For this comparison I took 12 boron interstitials and calculated their density of states near the Fermi level and maximum shift of a host atom with r2SCAN, using VASP.

\begin{tabular}{lrrrr}
\hline
crystal & crystal structure & defect & DOS within 0.4 eV of the Fermi level (states/eV per atom) & max. shift of a host atom (Å) \\
\hline
TaB2 & P6/mmm & B interstitial, cell of 25 atoms & 0.251 & 0.717 \\
LaB6 & Pm-3m & B interstitial, cell of 29 atoms & 0.129 & 0.764 \\
HfN & rock salt & B interstitial, cell of 55 atoms & 0.250 & 1.534 \\
ZrZn2 & cubic Laves & B interstitial, cell of 25 atoms & 0.724 & 0.571 \\
ZrHfTiN3 & P3m1 & B interstitial, cell of 25 atoms & 0.336 & 0.598 \\
BeAu & P2\_13 & B interstitial, cell of 33 atoms & 0.140 & 0.256 \\
Ti4NbN5 & C2/m & B interstitial, cell of 31 atoms & 0.373 & 0.506 \\
AlPt & P2\_13 & B interstitial, cell of 33 atoms & 0.178 & 0.309 \\
Ni & fcc & B interstitial, cell of 28 atoms & 1.191 & 0.127 \\
Zr2HfTiN4 & R3m & B interstitial, cell of 33 atoms & 0.329 & 0.492 \\
TiMoN2 & P-3m1 & B interstitial, cell of 37 atoms & 0.304 & 0.121 \\
YB2C2 & P4/mbm & B interstitial, cell of 41 atoms & 0.141 & 0.170 \\
\hline
\end{tabular}

The maximum shift of a host atom tells me little about the density of states near the Fermi level here. The two do not seem to be related in any clear way.